**Calculated minimum optical phonon frequency, elastic constant C12 and density for crystals that contain oxygen**

We calculated the minimum optical phonon frequency, elastic constant C12 and density of 9 crystals that contain oxygen with MACE-MPA-0, using MACE, and collect the values below.

```
crystal             min. optical phonon at Γ (cm⁻¹)  C12 (GPa)  density (g/cm³)
TiAlO3 (R3c)                                  207.5      187.1             4.24
ZrSi2GeO8 (I-42m)                              68.2      167.6             4.69
TiNbSiGeO8 (I-4m2)                            140.1       87.4             4.71
YGaO3 (R3c)                                   149.9      140.1             5.83
BaCaGe2O6 (P4/mmm)                             69.7      122.2             5.93
InFeO3 (R32)                                  120.6      144.5             6.08
Ba2ZnSeO6 (Fm-3m)                             102.5       97.2             6.41
HfZn2GeO6 (R3)                                 48.2      136.6             7.27
LuScTa2O8 (I-4)                                47.9      189.6             8.43
```

As the density grows, the minimum optical phonon frequency tends to fall, though not in every case. InFeO3 and ZrSi2GeO8 go against this tendency. InFeO3 has the higher density (6.08 g/cm³ against 4.69 g/cm³), yet its minimum optical phonon frequency, 120.6 cm⁻¹, is higher than that of ZrSi2GeO8, 68.2 cm⁻¹.